## Calculated densities of states near the Fermi level for crystals of space group P6/mmm

For 12 crystals of space group P6/mmm, the densities of states near the Fermi level were calculated with PBE using GPAW 26.7.0, and the results are collected in the table. Before these calculations, the structures were relaxed with PBEsol. The mean atomic mass was derived from the formula of each crystal rather than calculated.

```
crystal	mean atomic mass (u)	DOS within 0.2 eV of the Fermi level (states/eV per atom)
ScBe5	15	0.253
Mg2WB6	33	0.247
HfBe5	37	0.224
Li2LaAl3	39	0.391
Ti	48	0.935
CaCu5	60	0.428
CaGa2	60	0.437
LaAl3Pd2	72	0.465
LaAl3Ag2	73	0.299
LaAg3Si2	86	0.439
Ga2AuBi3	161	0.480
LaIr5	183	1.238
```

The density of states near the Fermi level and the mean atomic mass mostly rose together: crystals with a higher density of states near the Fermi level generally showed a higher mean atomic mass. Comparing Ti with LaAl3Ag2 went against the tendency: the density of states near the Fermi level of Ti was higher (0.935 states/eV per atom against 0.299 states/eV per atom), yet its mean atomic mass was lower (48 u against 73 u).